### Crystals that contain antimony compared by longitudinal speed of sound and Debye temperature

The table lists the longitudinal speed of sound and Debye temperature of 9 crystals that contain antimony, calculated with PET-OMAD-S in UPET. No calculation is needed for the mean atomic mass, which the formula fixes.

```
crystal                longitudinal speed of sound (km/s)  elastic Debye temperature (K)  mean atomic mass (u)
Sc4Bi3Sb (Pm-3m)                                      3.8                         244.52                116.07
Ga3InBi2SbP (Cm)                                      3.4                         194.23                111.84
Sb3Se8 (R-3)                                          3.2                         179.61                 90.64
Sc4AlInSb6 (Cm)                                       3.5                         123.45                 87.68
GaAlSb2 (Pmc2_1)                                      4.1                         251.43                 85.06
NbVFe2Sb2 (P-4m2)                                     5.5                         332.86                 83.18
In4B2Sb3P3 (P3m1)                                     4.4                         262.74                 78.26
MgSiSbAs (I2_12_12_1)                                 4.5                         259.76                 62.27
Al5SbAs4 (Imm2)                                       5.3                         343.17                 55.64
```

The highest longitudinal speed of sound in the table belongs to NbVFe2Sb2 (5.5 km/s), the lowest to Sb3Se8 (3.2 km/s). Looking across the table, Debye temperature and longitudinal speed of sound mostly move together, a higher Debye temperature usually meaning a higher longitudinal speed of sound. Ga3InBi2SbP runs against this trend: its Debye temperature is higher than that of Sc4AlInSb6 (194.23 K against 123.45 K), yet its longitudinal speed of sound, at 3.4 km/s, is lower than the 3.5 km/s of Sc4AlInSb6.